# Calculated ionisation energy, electron affinity and band gap for films that contain gallium

Calculated ionisation energy, electron affinity and band gap for 9 films that contain gallium (HSE06@PBE, GPAW). Before these runs the structures were relaxed with a different method, PBEsol.

\begin{tabular}{lrrrrr}
\hline
crystal & crystal structure & film & ionisation energy (eV) & electron affinity (eV) & band gap (eV) \\
\hline
Ga2InAs2P(100) & Imm2 & 6.1 Å & 5.4 & 4.518 & 0.861 \\
GaAlSb2(11-20) & R3m & 8.7 Å & 4.9 & 3.793 & 1.146 \\
Y2Al3Ga5N10(110) & – & 10 Å, Y at the surface & 5.6 & 3.937 & 1.653 \\
AlGaSe3(010) & Cm & 3.8 Å & 5.8 & 3.943 & 1.811 \\
GaInN2(11-20) & – & 7 Å, Ga at the surface & 6.5 & 4.647 & 1.879 \\
GaAs(11-20) & wurtzite & 8.0 Å & 5.5 & 3.537 & 1.990 \\
AlGa2In2P5(010) & Cm & 7.9 Å & 5.9 & 3.799 & 2.053 \\
AlGaInN3(11-20) & P3m1 & 6.5 Å & 6.2 & 4.070 & 2.175 \\
Al5GaN6(10-10) & P31m & 9.4 Å & 6.8 & 2.656 & 4.111 \\
\hline
\end{tabular}

Where the ionisation energy is higher, the band gap tends to be larger as well. Against the trend, AlGaSe3(010) has a band gap of 1.811 eV, smaller than the 1.990 eV of GaAs(11-20), even though its ionisation energy of 5.8 eV is higher than the 5.5 eV of GaAs(11-20). The largest band gap in the table is that of Al5GaN6(10-10) (4.111 eV), the smallest that of Ga2InAs2P(100) (0.861 eV). Taking only the 4 crystals that contain nitrogen gives a mean band gap of 2.454 eV. All other entries give 1.572 eV.